Results for gallium-doped crystals that contain tin: change in volume per atom, distance to the site's neighbours and substitution energy

Calculations with MACE-MPA-0 in MACE 0.3.16 yield the change in volume per atom, distance to the site's neighbours and substitution energy of the 9 gallium-doped crystals that contain tin in the table.

| crystal | crystal structure | defect | change in volume (%) | mean distance to neighbours (Å) | substitution energy (eV) |
|---|---|---|---|---|---|
| GeSn | R-3m | Ga-doped, cell of 28 atoms | -1.868 | 2.590 | -0.19 |
| SnSiO4 | Cmmm | Ga-doped, +2% biaxial strain in the (001) plane, cell of 24 atoms | -1.856 | 2.012 | -0.18 |
| Ti3Sn | P6_3/mmc | Ga-doped, cell of 24 atoms | -1.440 | 2.876 | 0.03 |
| AgSn2 | fluorite | Ga-doped, cell of 24 atoms | -1.369 | 2.889 | 0.05 |
| CuAg11Sn4 | Fmm2 | Ga-doped, cell of 32 atoms | -1.228 | 2.939 | 0.04 |
| Ba5Sn3 | I4/mcm | Ga-doped, cell of 32 atoms | 0.366 | 3.693 | 1.21 |
| HfSi2SnO8 | I-4m2 | Ga-doped, cell of 36 atoms | 1.451 | 1.820 | 4.39 |
| Si4GeSnN8 | Pm | Ga-doped, cell of 28 atoms | 1.991 | 1.877 | 3.06 |
| Zn2SiSnO6 | P2_1/c | Ga-doped, cell of 40 atoms | 2.231 | 1.975 | 2.91 |

The substitution energy ranges from -0.19 eV for Ga-doped GeSn to 4.39 eV for Ga-doped HfSi2SnO8. Where the change in volume per atom is larger, the substitution energy is mostly higher too. An exception is Ga-doped Zn2SiSnO6: its change in volume per atom is larger than that of Ga-doped HfSi2SnO8 (2.231 % against 1.451 %), yet its substitution energy is lower (2.91 eV against 4.39 eV). Averaged over the 4 crystals that contain silicon, the substitution energy is 2.54 eV, against 0.23 eV for the rest.

Each defect is neutral, and its energy refers to exchange of atoms with the pure elements.